# Work function and surface energy of films with (110) faces

The values in this table are work function and surface energy for 10 films with (110) faces, calculated in VASP at the PBEsol level.

```
crystal	crystal structure	film	work function (eV)	surface energy (J/m²)
SbO2(110)	C2/c	7.9 Å	6.4	1.19
WSiGe(110)	I4mm	11.5 Å	4.4	2.26
ZrRu(110)	CsCl type	4.6 Å	4.1	2.13
TiRu2Sn(110)	Heusler	8.8 Å	4.4	2.26
LuTiN2(110)	P4/mmm	6.7 Å	2.3	1.13
Li3Ag2(110)	P4/mmm	4.5 Å	3.3	0.66
Co3Ru2Si5(110)	P4/mmm	6.1 Å	4.9	1.40
ZrHfSi2(110)	P4/mmm	13.3 Å	4.5	1.22
TiH2(110)	fluorite	13.9 Å	3.2	1.91
FeNi(110)	P4/mmm	7.0 Å	4.7	2.77
```

Looking at the work function, the range runs from 2.3 eV for LuTiN2(110) up to 6.4 eV for SbO2(110). Comparing the work function with the surface energy across the table, no obvious trend shows up. Averaged over the 3 entries that contain titanium, the work function is 3.3 eV, compared with 4.6 eV for the remaining ones.